## Point defects in crystals that contain barium: distance to the site's neighbours, change in volume per atom and maximum atomic spin moment

The table below lists the distance to the site's neighbours, change in volume per atom and maximum atomic spin moment of 14 point defects in crystals that contain barium, all calculated with PBEsol in VASP.

```
crystal,crystal structure,defect,mean distance to neighbours (Å),change in volume (%),max. spin moment of an atom (μB)
BaCl2,Pnma,12.5% Te,3.674,8.602,0.422
Ba2CaOsO6,Fm-3m,"Cs-doped, cell of 40 atoms",3.049,0.544,0.816
Ba2H3NO6,P-62m,"K-doped, cell of 24 atoms",2.915,-0.566,0.124
Ba2TaAlO6,P4/mmm,"Zn-doped, cell of 40 atoms",2.163,2.034,0.133
Ba2HfTiO6,P4mm,"N-doped, cell of 30 atoms",2.133,0.976,0.466
BaFe2S4,P6_322,"Co-doped, cell of 28 atoms",2.124,-0.942,2.648
BaTiO3,Pmm2,"5.56% C, +1.5% biaxial strain in the (100) plane",2.091,1.452,0.686
BaLiF3,cubic perovskite,"Co-doped, cell of 40 atoms",2.089,1.552,1.905
Ba3Ti2SnO9,Cmm2,11.1% N,2.055,1.317,0.508
BaTi2PbO6,Pmm2,8.33% N,2.014,2.659,0.485
Ba4Nb2O9,P6_3/m,"Zr-doped, cell of 30 atoms",1.994,1.349,0.136
BaSrTi2O6,P4mm,"N-doped, cell of 30 atoms",1.979,0.644,0.428
BaSb2O6,P-31m,"Si-doped, cell of 27 atoms",1.799,-3.602,0.132
Ba3Mn2O8,R-3m,"Cr-doped, cell of 26 atoms",1.698,0.177,1.584
```

In this table, the maximum atomic spin moment and the distance to the site's neighbours show no clear relation to each other. With maximum atomic spin moments of 0.422 μB and 0.428 μB, BaCl2 with 12.5% Te and N-doped BaSrTi2O6 are almost alike in this respect, yet the distance to the site's neighbours is 3.674 Å for the one and 1.979 Å for the other.